### Crystals that contain lutetium: calculated elastic constant C11 and Young's modulus

We calculated the elastic constant C11 and Young's modulus for 9 crystals that contain lutetium and collected the results in the table below. The method was MACE-MPA-0, and the program was MACE 0.3.16.

| crystal | C11 (GPa) | Young's modulus (GPa) |
|---|---|---|
| Lu2HgS4 (spinel) | 78 | 55 |
| LuPtBi (half-Heusler) | 161 | 86 |
| LuAg (CsCl type) | 116 | 97 |
| LuAu (CsCl type) | 158 | 116 |
| NaLuZr2O6 (Fm-3m) | 335 | 180 |
| KLuSn2O6 (P4/mmm) | 277 | 210 |
| LuNbSiGeO8 (I-4m2) | 358 | 214 |
| Lu2ScAlO6 (P4/mmm) | 327 | 266 |
| Lu2Si2O7 (Fd-3m) | 430 | 305 |

When we sorted the crystals by Young's modulus, the elastic constant C11 mostly rose along with it: where the Young's modulus was higher, the elastic constant C11 was usually higher too. The trend breaks for LuAg and LuPtBi. Although the Young's modulus of LuAg is higher (97 GPa, compared with 86 GPa for LuPtBi), the elastic constant C11 of LuAg is lower (116 GPa, compared with 161 GPa).